# Elastic constant C33, elastic constant C44, elastic constant C11 and mean nearest-neighbour distance computed for crystals that contain bromine

The table lists the elastic constant C33, elastic constant C44, elastic constant C11 and mean nearest-neighbour distance of 9 crystals that contain bromine. All values were calculated with r2SCAN in the unnamed plane-wave code.

```
crystal	C33 (GPa)	C44 (GPa)	C11 (GPa)	mean nearest-neighbour distance (Å)
RbKBr2 (P4/mmm)	41.66	6.0	41	3.49
CsBa2AsBr2 (P-6m2)	41.45	11.7	37	3.42
RbPb2AsBr2 (P-6m2)	57.56	18.2	41	3.20
RbSn2AsBr2 (P-6m2)	60.27	17.3	39	3.15
RbGe2AsBr2 (P-6m2)	70.45	20.7	45	3.00
Ag3IBr2 (P-3m1)	52.57	12.5	58	2.93
Ag3Br2Cl (P-3m1)	55.04	12.4	60	2.84
ThBrN (P4/nmm)	13.99	23.8	164	2.68
MgZr2BrN3 (P4/mmm)	268.26	29.8	353	2.24
```

Of the crystals listed, MgZr2BrN3 has the highest elastic constant C11, at 353 GPa. The lowest elastic constant C11 belongs to CsBa2AsBr2, at 37 GPa. The data show a tendency for the mean nearest-neighbour distance and the elastic constant C11 to move in opposite directions. A crystal with a larger mean nearest-neighbour distance mostly has a lower elastic constant C11. The trend does not hold for RbKBr2 relative to RbSn2AsBr2. The mean nearest-neighbour distance is larger for RbKBr2 (3.49 Å) than for RbSn2AsBr2 (3.15 Å). The elastic constant C11 of RbKBr2 (41 GPa) is nonetheless higher than that of RbSn2AsBr2 (39 GPa).